Calculated minimum direct gaps for crystals of space group P2_1/m

Using GPAW with PBE0@PBE, we obtained the minimum direct gaps of 8 crystals of space group P2_1/m, listed in the table below. Structures used here come from earlier relaxations with rev-vdW-DF2. No calculation was needed for the mean atomic mass, which follows from the formula.

| crystal | mean atomic mass (u) | minimum direct gap (eV) |
|---|---|---|
| GeSnSe2 | 87.32 | 1.9 |
| Pb3TeO6 | 84.52 | 3.1 |
| Pb3SeO6 | 79.66 | 4.3 |
| GeSnSeS | 75.59 | 1.8 |
| Pb3SO6 | 74.97 | 4.6 |
| PbSeO3 | 66.83 | 4.7 |
| WMoO6 | 46.97 | 4.2 |
| MoO3 | 35.99 | 5.0 |

No crystal in the table exceeds the minimum direct gap of MoO3, and none falls below that of GeSnSeS. Crystals with a larger minimum direct gap mostly have a lower mean atomic mass. Compare Pb3TeO6 and GeSnSeS: the minimum direct gap is 3.1 eV for Pb3TeO6 and 1.8 eV for GeSnSeS, while the mean atomic mass is 84.52 u and 75.59 u. Against the tendency, the mean atomic mass of Pb3TeO6 is higher. Going down the group in the series Pb3SO6 4.6 eV, Pb3SeO6 4.3 eV, Pb3TeO6 3.1 eV, the minimum direct gap decreases at every step.